Electronic permittivity, volume per atom and transverse speed of sound of crystals of space group C2/m

Using the unnamed code with PBEsol, we computed the electronic permittivity, volume per atom and transverse speed of sound of 14 crystals of space group C2/m. The table summarizes the results.

| crystal | electronic relative permittivity | volume per atom (Å³) | transverse speed of sound (km/s) |
|---|---|---|---|
| MgNb2O6 | 4.5 | 12.3 | 3.19 |
| Y2InCu3O6 | 5.2 | 14.6 | 2.46 |
| Al2Ga2SnO8 | 3.6 | 11.2 | 3.86 |
| LuYO3 | 4.6 | 12.9 | 2.50 |
| Ca2Nb2O7 | 3.6 | 15.8 | 2.87 |
| Sc3GaIn2N6 | 9.1 | 11.3 | 4.14 |
| Zn2CdC3N6 | 4.9 | 11.3 | 2.62 |
| Sr2Nb2O7 | 3.5 | 17.6 | 2.40 |
| Sc3In2N5 | 9.3 | 11.7 | 4.43 |
| Ba2Ag2O3 | 4.7 | 22.1 | 1.73 |
| Sr4TiSnO8 | 4.4 | 14.0 | 3.48 |
| La2YCu3O6 | 5.0 | 16.8 | 2.33 |
| ScInN2 | 9.6 | 11.9 | 4.19 |
| Ba2TaBiO6 | 5.7 | 15.5 | 2.36 |

The highest transverse speed of sound in the table belongs to Sc3In2N5 (4.43 km/s), the lowest to Ba2Ag2O3 (1.73 km/s). As the transverse speed of sound rises, the volume per atom mostly drops, though not in every case. Sc3In2N5 runs against this trend: its transverse speed of sound is higher than that of Al2Ga2SnO8 (4.43 km/s against 3.86 km/s), yet its volume per atom, at 11.7 Å³, is larger than the 11.2 Å³ of Al2Ga2SnO8. For the 3 crystals that contain scandium, the mean transverse speed of sound is 4.25 km/s, compared with 2.71 km/s for all other entries.